Here are 6 crystals of space group I4/mcm that contain iron together with their lattice parameter a and formation energy. These values are calculated, not measured: the method is PBEsol, and the program is VASP 6.6.1. Note the difference in kind here: the mean atomic mass comes from the formula alone, not from the calculations.

| crystal | a (Å) | formation energy (eV/atom) | mean atomic mass (u) |
|---|---|---|---|
| FeSb2 | 6.39 | 0.1078 | 99.79 |
| Zr2Fe | 6.18 | -0.1836 | 79.43 |
| Ti2Fe | 5.73 | -0.2196 | 50.53 |
| Sc2Fe | 6.17 | -0.0946 | 48.59 |
| Fe5SiB2 | 5.45 | -0.4221 | 41.12 |
| Fe2B | 4.99 | -0.3745 | 40.83 |

The largest lattice parameter a in the table belongs to FeSb2 (6.39 Å). The smallest belongs to Fe2B (4.99 Å). Now compare mean atomic mass with lattice parameter a. On the whole, the crystals with a higher mean atomic mass are also the ones whose lattice parameter a is larger. An exception appears with Ti2Fe and Sc2Fe. Although Ti2Fe has the higher mean atomic mass (50.53 u against 48.59 u), its lattice parameter a of 5.73 Å is smaller than the 6.17 Å of Sc2Fe.